**Calculated values of electron affinity, ionisation energy, band gap and surface energy for films that contain oxygen**

For 9 films that contain oxygen, I calculated the electron affinity, ionisation energy, band gap and surface energy with LDA as implemented in GPAW. The results are collected in the following table.

| crystal | crystal structure | film | electron affinity (eV) | ionisation energy (eV) | band gap (eV) | surface energy (J/m²) |
|---|---|---|---|---|---|---|
| NaLaO2(11-20) | R-3m | 7.2 Å | 1.51 | 3.960 | 2.452 | 1.15 |
| AlInCu2O4(010) | C2/m | 6.0 Å | 4.48 | 5.017 | 0.541 | 1.09 |
| MgO(001) | rock salt | 8.3 Å | 1.79 | 5.529 | 3.735 | 1.16 |
| ZnCdO2(11-20) | R3m | 8.3 Å | 5.22 | 5.955 | 0.737 | 0.90 |
| CaHfO2F2(11-20) | R3m | 7.3 Å | 1.59 | 6.336 | 4.745 | 0.82 |
| TiO2(001) | I4_1/amd | 9.5 Å | 5.05 | 6.499 | 1.448 | 1.37 |
| InHO2(100) | Pmn2_1 | 9.8 Å | 5.00 | 6.807 | 1.812 | 1.43 |
| Al2O3(001) | C2/m | 16.3 Å | 3.88 | 6.892 | 3.009 | 1.92 |
| MgSnO3(11-20) | R-3 | 10.5 Å | 5.68 | 7.089 | 1.405 | 1.84 |

As a rule, though with some exceptions, I find a smaller band gap for crystals whose electron affinity is larger. For MgO(001) and NaLaO2(11-20), the trend is reversed: MgO(001) has the larger electron affinity of the two (1.79 eV and 1.51 eV), but the band gap of MgO(001) (3.735 eV) is larger than that of NaLaO2(11-20) (2.452 eV). Likewise, TiO2(001) does not follow the trend when compared with AlInCu2O4(010). With an electron affinity of 5.05 eV, TiO2(001) exceeds the 4.48 eV of AlInCu2O4(010), while its band gap (1.448 eV) is larger than the 0.541 eV found for AlInCu2O4(010). Of the crystals in the table, CaHfO2F2(11-20) has the largest band gap (4.745 eV) and AlInCu2O4(010) the smallest (0.541 eV).